For 7 crystals that contain zirconium, the table gives Fermi velocity and maximum zone-centre phonon frequency without LO shift as calculated with PBE in CP2K.

```
crystal           mean Fermi velocity (×10⁵ m/s)  max. phonon at Γ, no LO shift (cm⁻¹)
ZrSiGe2 (Amm2)                             4.385                                 317.0
ZrPdSi2 (P4/mmm)                           5.347                                 320.6
ZrNbN2 (P-6m2)                             4.265                                 622.3
Zr3Sn (Fm-3m)                              2.181                                 173.8
ZrAl3 (I4/mmm)                             5.986                                 333.2
ZrCoSi2 (P4/mmm)                           3.838                                 374.7
ZrAlCN (P4/mmm)                            5.102                                 589.6
```

No clear link between Fermi velocity and maximum zone-centre phonon frequency without LO shift appears in these data. Of all entries, ZrNbN2 has the highest maximum zone-centre phonon frequency without LO shift (622.3 cm⁻¹) and Zr3Sn the lowest (173.8 cm⁻¹).